**Calculated effective electron mass, band gap and bulk modulus of crystals of space group I-4m2**

For 11 crystals of space group I-4m2, we calculated effective electron mass, band gap and bulk modulus with r2SCAN, using VASP 6.6.1. The results are given in the following table.

| crystal | electron mass (mₑ) | band gap (eV) | bulk modulus (GPa) |
|---|---|---|---|
| Mg3Hg2Te5 | 0.13 | 1.041 | 39 |
| Mg3Hg2S5 | 0.23 | 1.371 | 60 |
| Mg3Hg2Se5 | 0.14 | 0.969 | 50 |
| Al4GaAs3N2 | 0.21 | 1.360 | 108 |
| Al2CuAsSe2 | 0.21 | 1.156 | 73 |
| Hf2SiGeO8 | 0.59 | 5.618 | 234 |
| In3As2P | 0.03 | 0.371 | 61 |
| ZrSiGeSnO8 | 0.43 | 3.631 | 209 |
| In3AsP2 | 0.05 | 0.687 | 65 |
| Al2AgAsSe2 | 0.19 | 1.413 | 64 |
| ZrHfSiGeO8 | 2.15 | 5.441 | 226 |

When the crystals are compared pairwise, the one with the higher bulk modulus mostly has the larger effective electron mass too. An exception is found in In3AsP2 and Mg3Hg2S5. The bulk modulus is 65 GPa for In3AsP2 and 60 GPa for Mg3Hg2S5, so In3AsP2 has the higher bulk modulus, while its effective electron mass, 0.05 mₑ, is smaller than that of Mg3Hg2S5, 0.23 mₑ. Of all entries, Mg3Hg2Te5 shows the lowest bulk modulus, 39 GPa, and Hf2SiGeO8 the highest, 234 GPa. These calculations say nothing about whether all of the crystals can be made, and some of them have so far been described only on paper.